### Computed formation energy, linear thermal expansion coefficient at 300 K, entropy at 298 K and Debye temperature across crystals that contain silver

In this experiment the formation energy, linear thermal expansion coefficient at 300 K, entropy at 298 K and Debye temperature of 10 crystals that contain silver were computed with PET-OMAD-S, and UPET 0.3.1 was used for all runs. The table collects the results.

| crystal | structure | formation energy (eV/atom) | linear thermal expansion at 300 K (×10⁻⁶/K) | entropy at 298 K (J/(K·mol of atoms)) | elastic Debye temperature (K) |
|---|---|---|---|---|---|
| Cs2InAgCl6 | Fm-3m | -1.44 | 28.0 | 47 | 188 |
| Mg4AgAu3 | Im-3m | -0.51 | 21.4 | 39 | 234 |
| Mg4Ag3PdSb4 | P-43m | -0.35 | 17.8 | 39 | 215 |
| MgAgSb | half-Heusler | -0.25 | 20.0 | 41 | 186 |
| Li2AlAg | F-43m | -0.24 | 22.3 | 27 | 343 |
| LiAg | CsCl type | -0.18 | 34.1 | 34 | 205 |
| Mg4Ag4Bi3Sb | P-43m | -0.17 | 19.2 | 43 | 163 |
| Al3Ag | P4/mmm | -0.04 | 20.0 | 31 | 354 |
| Ag3Pb | Cu3Au type | 0.10 | 23.8 | 50 | 157 |
| Ag3Rh | Cu3Au type | 0.26 | 14.9 | 39 | 238 |

In most pairs of crystals, the one with the higher entropy at 298 K has the lower Debye temperature. Mg4AgAu3 and LiAg go against this tendency: Mg4AgAu3 has the higher entropy at 298 K (39 J/(K·mol of atoms) against 34 J/(K·mol of atoms)), yet its Debye temperature is higher, 234 K against 205 K. Of all crystals in the table, Al3Ag has the highest Debye temperature, at 354 K, and Ag3Pb the lowest, at 157 K.